The table lists the effective electron mass and band gap of 9 crystals of space group Pm, calculated with r2SCAN in VASP. The crystal structures were relaxed beforehand with a different method, PBEsol. No calculation is needed for the mean atomic mass, which follows from the formula.

| crystal | electron mass (mₑ) | mean atomic mass (u) | band gap (eV) |
|---|---|---|---|
| Li2SeC2SN2 | 1.397 | 22.1 | 4.5 |
| Mg6ScAl2GaO12 | 0.386 | 23.0 | 3.9 |
| ZrSi4GeN8 | 0.826 | 27.7 | 3.0 |
| Zr2SiGeO8 | 0.558 | 34.3 | 3.0 |
| ZrSiGeSnO8 | 0.398 | 36.6 | 2.5 |
| SiGe4SnN8 | 0.267 | 39.2 | 2.3 |
| YGa2BN4 | 0.224 | 36.9 | 1.7 |
| Ag6AsPS8 | 0.241 | 63.1 | 0.9 |
| Si3Pb3N8 | 0.239 | 58.4 | 0.5 |

- Of all entries, Li2SeC2SN2 has the largest effective electron mass (1.397 mₑ). The smallest belongs to YGa2BN4 (0.224 mₑ).
- The effective electron mass and the band gap tend to rise together. Where the effective electron mass is larger, the band gap is mostly larger.
- The tendency does not hold for ZrSi4GeN8 and Mg6ScAl2GaO12. Although ZrSi4GeN8 has the larger effective electron mass, 0.826 mₑ against 0.386 mₑ, its band gap of 3.0 eV is smaller than the 3.9 eV of Mg6ScAl2GaO12.

Caveat: these results do not establish that every crystal here can be made. Some exist only on paper.